# Single layers: effective hole mass, effective electron mass and ionisation energy

The 7 single layers in the table below were treated with LDA in PySCF, and their calculated effective hole mass, effective electron mass and ionisation energy are listed. Structural relaxation had been performed separately, using PBEsol, before the properties were calculated.

| crystal | hole mass (mₑ) | electron mass (mₑ) | ionisation energy (eV) |
|---|---|---|---|
| SrBiS2F | 0.089 | 0.09 | 5.7 |
| GeSnBi4Te8 | 0.511 | 0.10 | 5.1 |
| SrBiSe2F | 0.094 | 0.10 | 5.7 |
| GeSnBi4Se8 | 0.449 | 0.11 | 5.5 |
| GeSnBi4S8 | 0.692 | 0.15 | 5.9 |
| GeS | 0.185 | 0.17 | 5.0 |
| InS | 4.868 | 0.23 | 6.7 |

The largest effective hole mass in the table is that of InS (4.868 mₑ), and the smallest is that of SrBiS2F (0.089 mₑ). The effective hole mass and the effective electron mass broadly increase together across the table. The comparison of GeSnBi4Te8 with GeS runs counter to this trend. Although GeSnBi4Te8 has the larger effective hole mass of the two (0.511 mₑ against 0.185 mₑ), its effective electron mass is smaller (0.10 mₑ against 0.17 mₑ).